The table lists the density of states near the Fermi level and Fermi velocity of 6 crystals that contain bromine, calculated with PBEsol+D3(BJ) in GPAW. Structural relaxation preceded the calculations and was carried out with PBE. The mean atomic mass requires no calculation, since it is fixed by the chemical formula.

| crystal | structure | DOS within 0.2 eV of the Fermi level (states/eV per atom) | mean Fermi velocity (×10⁵ m/s) | mean atomic mass (u) |
|---|---|---|---|---|
| MgCuPBr | P4/mmm | 0.62 | 4.18 | 50 |
| MgCuSbBr | P4/mmm | 0.61 | 4.42 | 72 |
| MgCuAsBr | P4/mmm | 0.60 | 4.46 | 61 |
| MgCuBiBr | P4/mmm | 0.55 | 4.79 | 94 |
| Hg2BiBr | R-3m | 0.46 | 5.87 | 173 |
| Hg2PBr | R-3m | 0.32 | 6.25 | 128 |

Among the entries, the highest density of states near the Fermi level belongs to MgCuPBr, at 0.62 states/eV per atom, and the lowest to Hg2PBr, at 0.32 states/eV per atom. Ordered by density of states near the Fermi level, the crystals fall in exactly the reverse sequence of their order by Fermi velocity. Along MgCuPBr 0.62 states/eV per atom, MgCuAsBr 0.60 states/eV per atom, MgCuSbBr 0.61 states/eV per atom, MgCuBiBr 0.55 states/eV per atom, where one element descends its group in the periodic table, the density of states near the Fermi level shows no uniform direction.